## Crystals of space group Pmm2 that contain nitrogen: density and lattice parameter a

This data set lists the density and lattice parameter a of 9 crystals of space group Pmm2 that contain nitrogen. All values were calculated with SevenNet-0 in SevenNet 0.13.0.

```json
[
  {"crystal": "NbCr2MoN4", "density (g/cm³)": 7.5, "a (Å)": 2.8209},
  {"crystal": "In4PN3", "density (g/cm³)": 6.0, "a (Å)": 3.6974},
  {"crystal": "TaCrCN", "density (g/cm³)": 10.9, "a (Å)": 2.7723},
  {"crystal": "La2WMoN6", "density (g/cm³)": 7.3, "a (Å)": 3.8743},
  {"crystal": "Ti3TaN4", "density (g/cm³)": 7.8, "a (Å)": 2.9094},
  {"crystal": "Hf2TaNbN4", "density (g/cm³)": 12.6, "a (Å)": 3.0836},
  {"crystal": "In4SbN3", "density (g/cm³)": 6.5, "a (Å)": 3.6182},
  {"crystal": "In4AsN3", "density (g/cm³)": 6.4, "a (Å)": 3.6775},
  {"crystal": "Cr2WMoN4", "density (g/cm³)": 9.6, "a (Å)": 2.7990}
]
```

There is a broad tendency for a larger lattice parameter a to go with a lower density. The trend does not hold for La2WMoN6 and In4AsN3. Although La2WMoN6 has the larger lattice parameter a of the two (3.8743 Å versus 3.6775 Å), its density of 7.3 g/cm³ is higher than that of In4AsN3 (6.4 g/cm³).

Please bear in mind that some of these crystals exist only on paper, and calculations like these do not show which can be made.